Formation energies of crystals of three elements

For 12 crystals of three elements we calculated the formation energies with LDA, using GPAW 26.7.0. The results are collected in the table below. The mean atomic mass is listed for reference only. It is taken from the formula and was not calculated.

| crystal | mean atomic mass (u) | formation energy (eV/atom) |
|---|---|---|
| Ta4Ge3C (P-43m) | 119 | 0.724 |
| BeSnAs2 (R3m) | 69 | -0.095 |
| Cu2SeO (P3m1) | 56 | -0.229 |
| Al3GaO6 (Cm) | 25 | -3.042 |
| Ni2SiGe (P2_1) | 55 | -0.344 |
| BaAuAs (P-6m2) | 136 | -0.950 |
| YGaN2 (I-42d) | 47 | -1.150 |
| KPbSb (P4/nmm) | 123 | -0.261 |
| PdPtS2 (I4_122) | 91 | -0.520 |
| MnFeCo6 (P4/mmm) | 58 | 0.013 |
| Sn2Se3S (P3m1) | 84 | -0.376 |
| Hf2CS2 (I4/mmm) | 87 | -0.894 |

Comparing the formation energy column with the mean atomic mass column, we find no clear pattern between the two. The highest formation energy in the table belongs to Ta4Ge3C, and the lowest formation energy belongs to Al3GaO6.